The table below lists the Debye temperature and elastic constant C44 of 9 crystals of four elements, as calculated with Stillinger-Weber in LAMMPS 22 Jul 2025.

```
crystal             elastic Debye temperature (K)  C44 (GPa)
Zn6TeSe2S3 (P3m1)                          323.61       30.1
Zn4CdSe3S2 (R3m)                           306.63       32.4
ZnCd5Se4S2 (R3)                            280.70       32.1
Cd4Hg2SeS5 (P3m1)                          266.82       30.1
Cd7HgTe2S6 (P3m1)                          261.52       29.0
Zn3Hg3Se2S4 (P3m1)                         242.08       24.1
Cd8Te3Se4S (R3m)                           229.64       24.7
Cd8Te4Se3S (P3m1)                          220.98       23.2
Cd3HgTeSe3 (P3m1)                          209.93       22.6
```

The lowest Debye temperature was calculated for Cd3HgTeSe3, 209.93 K, whereas Zn6TeSe2S3 reaches the highest Debye temperature in the set, 323.61 K. In general, the elastic constant C44 is higher where the Debye temperature is higher. A counterexample is Zn6TeSe2S3, whose Debye temperature (323.61 K) is higher than that of ZnCd5Se4S2 (280.70 K) but whose elastic constant C44 (30.1 GPa) is lower than the value for ZnCd5Se4S2 (32.1 GPa). A mean Debye temperature of 288.25 K is obtained for the 4 crystals that contain zinc, compared with 237.78 K for the others.

The calculations do not establish that every crystal listed can be made. Some of them are purely hypothetical.